This table collects 12 crystals of two elements together with their mean nearest-neighbour distance and density. The values come from calculations with PBE, run in VASP. The mean atomic mass is worked out from the formula, not from the calculations.

```json
[
  {"crystal": "K3As", "structure": "P6_3/mmc", "mean nearest-neighbour distance (Å)": 3.400, "density (g/cm³)": 2.064, "mean atomic mass (u)": 48.1},
  {"crystal": "Si11C", "structure": "P3m1", "mean nearest-neighbour distance (Å)": 2.250, "density (g/cm³)": 2.362, "mean atomic mass (u)": 26.7},
  {"crystal": "Si4C", "structure": "C2/m", "mean nearest-neighbour distance (Å)": 2.137, "density (g/cm³)": 2.855, "mean atomic mass (u)": 24.9},
  {"crystal": "SiC3", "structure": "P-4m2", "mean nearest-neighbour distance (Å)": 1.697, "density (g/cm³)": 3.296, "mean atomic mass (u)": 16.0},
  {"crystal": "Si2Ge", "structure": "Imm2", "mean nearest-neighbour distance (Å)": 2.385, "density (g/cm³)": 3.332, "mean atomic mass (u)": 42.9},
  {"crystal": "Sc3P2", "structure": "P4/m", "mean nearest-neighbour distance (Å)": 2.621, "density (g/cm³)": 3.401, "mean atomic mass (u)": 39.4},
  {"crystal": "Al5Cd", "structure": "P2/m", "mean nearest-neighbour distance (Å)": 2.837, "density (g/cm³)": 3.858, "mean atomic mass (u)": 41.2},
  {"crystal": "Sn4As", "structure": "I4/mmm", "mean nearest-neighbour distance (Å)": 3.146, "density (g/cm³)": 6.945, "mean atomic mass (u)": 110.0},
  {"crystal": "Ni2Si", "structure": "Pnma", "mean nearest-neighbour distance (Å)": 2.324, "density (g/cm³)": 7.295, "mean atomic mass (u)": 48.5},
  {"crystal": "V3Rh", "structure": "Pm-3n", "mean nearest-neighbour distance (Å)": 2.459, "density (g/cm³)": 7.795, "mean atomic mass (u)": 63.9},
  {"crystal": "Fe3Sb", "structure": "Cu3Au type", "mean nearest-neighbour distance (Å)": 2.713, "density (g/cm³)": 8.509, "mean atomic mass (u)": 72.3},
  {"crystal": "PtIr3", "structure": "Cu3Au type", "mean nearest-neighbour distance (Å)": 2.754, "density (g/cm³)": 21.682, "mean atomic mass (u)": 192.9}
]
```

The mean nearest-neighbour distance runs from 1.697 Å for SiC3 up to 3.400 Å for K3As. Crystals with a larger mean nearest-neighbour distance mostly have a higher mean atomic mass as well. Al5Cd and V3Rh go against this. With 2.837 Å, Al5Cd has the larger mean nearest-neighbour distance (for V3Rh it is 2.459 Å), but the mean atomic mass of Al5Cd, 41.2 u, is lower than that of V3Rh, 63.9 u. The mean nearest-neighbour distance is almost equal for Fe3Sb (2.713 Å) and PtIr3 (2.754 Å). Their mean atomic mass, however, differs clearly, with 72.3 u for Fe3Sb and 192.9 u for PtIr3. Keep in mind that PBE usually gives volumes slightly larger than measured, and so densities slightly too low.